## Computed bulk modulus and density for crystals that contain titanium

Below are 9 crystals that contain titanium with their bulk modulus and density. All values were calculated with SevenNet-0+D3(BJ) using SevenNet.

| crystal | bulk modulus (GPa) | density (g/cm³) |
|---|---|---|
| Ba3Ti2SnO9 (Cmm2) | 130 | 6.291 |
| Hf2Ti2Br3N4Cl (Pm) | 43 | 5.728 |
| ZrHf2TiS8 (P2/m) | 45 | 5.042 |
| Ti2SiGeO8 (Imm2) | 238 | 4.679 |
| MgZrTiO5 (Cmc2_1) | 150 | 4.016 |
| Mg2TiSiO6 (R3) | 176 | 3.838 |
| ZrHf2TiCl16 (P1) | 12 | 3.387 |
| Ti2Si2SN4O (Cm) | 96 | 3.285 |
| TiSiO4 (R-3m) | 114 | 1.895 |

Sorting by density doesn't bring the bulk modulus into any clear order here.